**Computed ionisation energy, minimum direct gap and electron affinity for films that contain phosphorus**

Calculated values of ionisation energy, minimum direct gap and electron affinity for 12 films that contain phosphorus are given below. All runs used PBE0@PBE in GPAW 26.7.0. The crystal structures had been relaxed with PBEsol before these calculations.

<table>
<tr><th>crystal</th><th>crystal structure</th><th>film</th><th>ionisation energy (eV)</th><th>minimum direct gap (eV)</th><th>electron affinity (eV)</th></tr>
<tr><td>Li4PCl(11-20)</td><td>R-3m</td><td>6.3 Å</td><td>4.8</td><td>2.65</td><td>2.212</td></tr>
<tr><td>ZnSnP2(110)</td><td>I-42d</td><td>4.0 Å</td><td>6.2</td><td>2.92</td><td>3.648</td></tr>
<tr><td>Al2AsP(11-20)</td><td>R3m</td><td>11.8 Å</td><td>6.3</td><td>2.85</td><td>3.902</td></tr>
<tr><td>Al3GaP4(010)</td><td>Cm</td><td>5.8 Å</td><td>6.6</td><td>2.65</td><td>3.970</td></tr>
<tr><td>AlGaInSb2P(110)</td><td>C222_1</td><td>17.2 Å</td><td>5.0</td><td>1.94</td><td>3.120</td></tr>
<tr><td>In2AsP(11-20)</td><td>R3m</td><td>4.2 Å</td><td>5.9</td><td>3.02</td><td>2.986</td></tr>
<tr><td>AlGaIn2As3P(010)</td><td>Cm</td><td>10.3 Å</td><td>5.8</td><td>2.43</td><td>3.686</td></tr>
<tr><td>InP(110)</td><td>zinc blende</td><td>10.4 Å</td><td>5.9</td><td>2.43</td><td>3.624</td></tr>
<tr><td>Li3PS4(100)</td><td>I-42m</td><td>13.9 Å</td><td>6.8</td><td>4.10</td><td>2.804</td></tr>
<tr><td>GaIn2P3(11-20)</td><td>P3m1</td><td>4.1 Å</td><td>6.2</td><td>3.40</td><td>3.033</td></tr>
<tr><td>AlInP2(11-20)</td><td>R3m</td><td>4.0 Å</td><td>6.5</td><td>3.60</td><td>3.098</td></tr>
<tr><td>GaPN2O(010)</td><td>Cm</td><td>13.2 Å</td><td>8.6</td><td>5.38</td><td>3.416</td></tr>
</table>

GaPN2O(010) came out with the largest minimum direct gap (5.38 eV), while AlGaInSb2P(110) had the smallest minimum direct gap (1.94 eV). Crystals with a higher ionisation energy mostly had a larger minimum direct gap as well. Al3GaP4(010) and In2AsP(11-20) were one exception. Although Al3GaP4(010) had the higher ionisation energy (6.6 eV, against 5.9 eV for In2AsP(11-20)), its minimum direct gap of 2.65 eV was smaller than the 3.02 eV of In2AsP(11-20).